**Screening of point defects in crystals that contain silicon by density of states near the Fermi level and distance to the site's neighbours**

We ran PBEsol calculations in VASP 6.6.1 for 13 point defects in crystals that contain silicon. The table gives the resulting density of states near the Fermi level and distance to the site's neighbours for each of them.

| crystal | crystal structure | defect | DOS within 0.4 eV of the Fermi level (states/eV per atom) | mean distance to neighbours (Å) |
|---|---|---|---|---|
| ZnSiSb2 | R3m | Sn-doped, cell of 52 atoms | 0.22 | 2.8638 |
| TiSi2 | Cmcm | 5% Ga | 0.28 | 2.7576 |
| TiSi | Cmmm | Nb-doped, +1.2% biaxial strain in the (100) plane, cell of 32 atoms | 0.59 | 2.7565 |
| WSiGe | P4/mmm | Sn-doped, cell of 24 atoms | 0.21 | 2.7399 |
| NbSiAs | P4/nmm | Zr-doped, cell of 24 atoms | 0.24 | 2.7228 |
| SiSn2Pb | Pmm2 | 25% In | 0.20 | 2.7082 |
| NiSi | P2_13 | 12.5% Bi | 0.41 | 2.7052 |
| TiNiSi2 | Pmmm | Hf-doped, cell of 32 atoms | 0.50 | 2.6882 |
| HfTiSi4 | Amm2 | 12.5% Ga | 0.25 | 2.6577 |
| Nb4NiSi | P4/mcc | Pt-doped, cell of 24 atoms | 0.86 | 2.6365 |
| WSi2 | I4/mmm | V-doped, cell of 27 atoms | 0.18 | 2.5764 |
| CoNiSi4 | P4/mmm | Ge-doped, −1% biaxial strain in the (001) plane, cell of 24 atoms | 0.19 | 2.3385 |
| WSiC2 | P3m1 | P-doped, −0.5% biaxial strain in the (0001) plane, cell of 32 atoms | 0.32 | 2.1834 |

The density of states near the Fermi level does not follow the distance to the site's neighbours in any obvious way here. Among these crystals, Sn-doped ZnSiSb2 has the largest distance to the site's neighbours, at 2.8638 Å, while P-doped WSiC2 has the smallest distance to the site's neighbours, at 2.1834 Å.